# Calculated mean nearest-neighbour distance and Young's modulus of crystals of space group Cmmm

The table lists the mean nearest-neighbour distance and Young's modulus of 9 crystals of space group Cmmm. All values were calculated with r2SCAN+D3(BJ)-ATM in the unnamed code.

| crystal | mean nearest-neighbour distance (Å) | Young's modulus (GPa) |
|---|---|---|
| SnSiO4 | 1.830 | 360.88 |
| ZrHf3N4 | 2.250 | 412.24 |
| Hf3TiN4 | 2.221 | 432.84 |
| Hf3MoN4 | 2.210 | 426.41 |
| SrCaHf2O6 | 2.161 | 263.31 |
| HfSiO4 | 1.841 | 367.84 |
| ZrHfO4 | 2.089 | 268.97 |
| ZrSiO4 | 1.845 | 343.52 |
| NbSiO4 | 1.818 | 430.38 |

The range of the mean nearest-neighbour distance runs from 1.818 Å for NbSiO4 to 2.250 Å for ZrHf3N4. In this table, knowing the mean nearest-neighbour distance of a crystal tells us little about its Young's modulus.